Ionisation energy, electron affinity and band gap for a set of films with (010) faces

The table below lists the ionisation energy, electron affinity and band gap of 6 films with (010) faces, all calculated with PBE in CP2K 2026.2. The crystal structures used here had been relaxed beforehand with PBEsol.

```
crystal        crystal structure              film  ionisation energy (eV)  electron affinity (eV)  band gap (eV)
TaAlO4(010)                 C2/c            15.0 Å                   7.040                   3.942          3.097
SiGeO4(010)                   Pc            21.2 Å                   8.036                   5.163          2.873
TiO2(010)                   Pbcn             8.2 Å                   7.107                   4.482          2.626
Ge2SnC3(010)                Imm2  20.0 Å, H-capped                   4.227                   2.685          1.542
Si3Ge2Sn(010)               Imm2   8.1 Å, H-capped                   4.210                   3.323          0.887
AlAuS3(010)                   Cc            22.5 Å                   6.091                   5.820          0.271
```

There is a general tendency in the table for the band gap to be larger when the ionisation energy is higher. SiGeO4(010) and TaAlO4(010) show that the rule can fail. The ionisation energy is higher for SiGeO4(010) (8.036 eV) than for TaAlO4(010) (7.040 eV), whereas the band gap is smaller for SiGeO4(010) (2.873 eV) than for TaAlO4(010) (3.097 eV). The mean band gap is 2.865 eV for the 3 crystals that contain oxygen and 0.900 eV for all other crystals in the table. The largest band gap in the table belongs to TaAlO4(010) (3.097 eV), the smallest to AlAuS3(010) (0.271 eV).